For 9 crystals of space group P-6m2 that contain tellurium, the table gives the elastic constant C13, elastic constant C12, elastic constant C33 and lattice parameter a as we calculate them with rVV10, using the unnamed code.

```
crystal	C13 (GPa)	C12 (GPa)	C33 (GPa)	a (Å)
WMoTe2S2	13.45	54	54.5	3.39
TiMo3Te8	16.82	33	45.0	3.64
TiMoTe4	16.96	32	46.3	3.69
TaWTe4	14.24	32	49.0	3.67
NbWTe4	16.56	31	47.0	3.67
Ti3WTe8	15.08	31	47.9	3.75
WMo3Te8	14.23	30	50.0	3.60
WMoTe4	14.21	29	50.3	3.60
W3MoTe8	14.38	28	50.9	3.60
```

The lattice parameter a ranges from 3.39 Å for WMoTe2S2 to 3.75 Å for Ti3WTe8. The lattice parameter a tends to fall as the elastic constant C33 rises: where the elastic constant C33 is higher, the lattice parameter a is mostly smaller. The tendency does not hold for Ti3WTe8 and TiMo3Te8. Although Ti3WTe8 has the higher elastic constant C33 of the two, 47.9 GPa against 45.0 GPa, its lattice parameter a of 3.75 Å is larger than the 3.64 Å of TiMo3Te8. For the remaining crystals the mean lattice parameter a is 3.70 Å, while for the 6 that contain molybdenum it is 3.59 Å.